Calculated values of effective electron mass and effective hole mass for 14 crystals that contain lead follow. Method: PBEsol. Program: CP2K. Structures: relaxed with PBE before these calculations. The mean atomic mass requires no calculation beyond the formula.

| crystal | electron mass (mₑ) | mean atomic mass (u) | hole mass (mₑ) |
|---|---|---|---|
| PbZrO3 (I4/mcm) | 0.29 | 69 | 0.73 |
| PbZrO3 (I4/m) | 0.40 | 69 | 1.12 |
| Zn4PbS5 (I-4m2) | 0.64 | 63 | 0.36 |
| Si2GePbO8 (Pm) | 0.29 | 39 | 4.20 |
| PbTiO3 (I4/m) | 1.09 | 61 | 1.22 |
| ZnSn2PbO4 (I4mm) | 0.46 | 72 | 0.91 |
| HfPbO3 (I4/m) | 0.38 | 87 | 1.22 |
| TiSnPb2O6 (Pmm2) | 0.58 | 68 | 0.56 |
| Ba3ZrSnPbO9 (Amm2) | 0.23 | 65 | 1.13 |
| ZrTiPb2O6 (P4/mmm) | 0.26 | 65 | 0.43 |
| ZrHfSn2Pb4O12 (Amm2) | 0.43 | 76 | 0.62 |
| Zn2HgPbTe4 (Cm) | 0.37 | 131 | 0.25 |
| Cs2Pb2Br3Cl3 (P-4m2) | 0.23 | 103 | 0.17 |
| HfTiPb2O6 (P4/mmm) | 0.26 | 74 | 0.42 |

No clear relation between the mean atomic mass and the effective electron mass is seen in this table.